# Computed ionisation energy, mean nearest-neighbour distance and electron affinity of films that contain oxygen

The following ionisation energy, mean nearest-neighbour distance and electron affinity values were obtained from GPAW calculations with PBE. The set comprised 21 films that contain oxygen.

```
crystal            crystal structure    film  ionisation energy (eV)  mean nearest-neighbour distance (Å)  electron affinity (eV)
Na2HgO2(100)                  I4/mmm   3.5 Å                   3.112                                 2.06                    1.46
K2Si2Pb2O7(10-10)                P-3  14.9 Å                   4.700                                 1.91                    1.60
ZrTiO4(001)                     P2_1  10.3 Å                   4.314                                 1.97                    1.65
Mg4CdO5(010)                    Immm   6.6 Å                   5.002                                 2.15                    2.87
TaAlO4(110)                     C2/m  10.9 Å                   6.976                                 1.86                    3.22
SrTiO3(100)                   I4/mcm  11.1 Å                   6.183                                 2.01                    3.66
Ta2O5(010)                      Cmmm   6.6 Å                   5.612                                 1.94                    3.70
ZrGeO4(001)                   I4_1/a   8.0 Å                   7.489                                 1.86                    3.85
NbCuO3(100)                     C2/m  10.2 Å                   5.493                                 1.88                    4.10
InCuO2(11-20)                    R3m   3.5 Å                   5.175                                 1.96                    4.35
Cu2O(111)                      Pn-3m   5.0 Å                   5.237                                 1.86                    4.49
SiO2(100)                     C222_1   8.8 Å                   7.153                                 1.61                    4.49
ZnO(001)                   rock salt   6.5 Å                   5.170                                 2.14                    4.51
TiO2(100)                       C2/m   5.9 Å                   7.855                                 1.86                    4.55
CdO(110)                 zinc blende   3.6 Å                   5.704                                 2.09                    4.64
ZnCdO2(11-20)                    R3m   6.9 Å                   5.730                                 1.98                    4.83
NbNO(001)                     P2_1/c   5.1 Å                   6.472                                 1.89                    4.86
AlInO3(001)                     C2/m  11.7 Å                   6.333                                 1.85                    5.42
SiGeO4(010)                     Cmmm   6.2 Å                   7.960                                 1.80                    5.66
KAlMo2O8(10-10)                P-3m1   4.9 Å                   6.302                                 1.80                    5.82
GeSnO4(001)                     P2/c   7.6 Å                   7.330                                 1.90                    6.49
```

The upper end of the mean nearest-neighbour distance range was 2.15 Å, for Mg4CdO5(010). The lower end was 1.61 Å, for SiO2(100). As a rule, where the mean nearest-neighbour distance was larger, the ionisation energy was lower. Against the tendency, CdO(110) shows a larger mean nearest-neighbour distance than K2Si2Pb2O7(10-10) (2.09 Å vs. 1.91 Å), while its ionisation energy is higher (5.704 eV vs. 4.700 eV). NbCuO3(100) (1.88 Å) and TiO2(100) (1.86 Å) were nearly equal in mean nearest-neighbour distance. The ionisation energy, however, was 5.493 eV for NbCuO3(100) and 7.855 eV for TiO2(100).